Computed shear modulus and elastic constant C11 for a set of crystals that contain mercury

The following table reports calculated shear modulus and elastic constant C11 for 6 crystals that contain mercury, obtained with PBEsol in VASP.

| crystal | structure | shear modulus (GPa) | C11 (GPa) |
|---|---|---|---|
| Hf2Hg | I4/mmm | 50 | 189.26 |
| CaHgO2 | R-3m | 18 | 95.11 |
| Mg2HgAs2 | P3m1 | 20 | 90.76 |
| KHgSb | P6_3/mmc | 15 | 78.93 |
| SrHgO2 | R-3m | 14 | 77.10 |
| CdHg2Te3 | I-4m2 | 14 | 65.03 |

The elastic constant C11 ranges from 65.03 GPa for CdHg2Te3 to 189.26 GPa for Hf2Hg. In general, the shear modulus increases with the elastic constant C11, so that a higher elastic constant C11 mostly goes along with a higher shear modulus. Comparing CaHgO2 and Mg2HgAs2 shows a deviation from this behaviour, since CaHgO2 combines a higher elastic constant C11 (95.11 GPa against 90.76 GPa) with a shear modulus that is lower (18 GPa against 20 GPa).